# Crystals of space group Imm2 compared by density, volume per atom and maximum zone-centre phonon frequency without LO shift

For this exercise we calculated the density, volume per atom and maximum zone-centre phonon frequency without LO shift of 7 crystals of space group Imm2 with SevenNet-l3i5, using SevenNet, and collected the results in the table.

```
crystal,density (g/cm³),volume per atom (Å³),"max. phonon at Γ, no LO shift (cm⁻¹)"
ZnCdHgTe3,6.2,34.18,164.4
ZnCdHgSe3,6.1,28.05,187.0
ZnCdHgS3,5.4,24.36,281.3
Al3As2P,3.2,22.46,405.5
BaSrRu2O6,6.6,13.06,542.1
SrRu2PbO6,7.8,12.67,545.1
KLaZr2O6,5.3,14.40,760.0
```

In most cases, the crystal with the higher maximum zone-centre phonon frequency without LO shift has the smaller volume per atom. KLaZr2O6 and BaSrRu2O6 go against this. The maximum zone-centre phonon frequency without LO shift is higher for KLaZr2O6 (760.0 cm⁻¹) than for BaSrRu2O6 (542.1 cm⁻¹), whereas the volume per atom of KLaZr2O6, 14.40 Å³, is larger than that of BaSrRu2O6, 13.06 Å³. No crystal in the table exceeds KLaZr2O6 in maximum zone-centre phonon frequency without LO shift (760.0 cm⁻¹), and none falls below ZnCdHgTe3 (164.4 cm⁻¹). Calculations of this kind do not tell us whether all of these crystals can be made, and some of them exist only on paper.